## Crystals that contain zinc, calculated band gap, density and Fermi velocity

The table below lists the band gap, density and Fermi velocity of 13 crystals that contain zinc, all calculated with PBE in GPAW. A caution: some of these crystals exist only on paper, and calculations like these cannot show whether they can be made.

```
crystal            band gap (eV)  density (g/cm³)  mean Fermi velocity (×10⁵ m/s)
Zn2PdPt (P4/mmm)           0.000           12.378                            7.84
ZnCoNiSn (P4mm)            0.000            9.047                            4.57
ZnCo2C (Heusler)           0.000            8.236                            1.72
ZnCrInFe (P4mm)            0.000            7.810                            2.74
ZnIn2Ag (Heusler)          0.000            7.675                           13.85
LiZn2Tl (I4/mmm)           0.000            7.649                           10.96
Mn2ZnCu (P4/mmm)           0.000            7.384                            2.67
ZnInNiAs (P3m1)            0.000            7.221                            6.58
ZnAl2Pd (Heusler)          0.000            6.231                            7.32
LiZn2 (P6/mmm)             0.000            5.012                           10.10
ZnCuSeS (P3m1)             0.000            4.843                            3.85
LiZn (Fd-3m)               0.000            4.085                            9.94
Li2Zn (I4/mmm)             0.000            2.664                            7.84
```

In this table there is no clear relation between density and Fermi velocity. ZnCrInFe and ZnIn2Ag have almost the same density (7.810 g/cm³ and 7.675 g/cm³), yet their values of Fermi velocity differ clearly: 2.74 ×10⁵ m/s against 13.85 ×10⁵ m/s.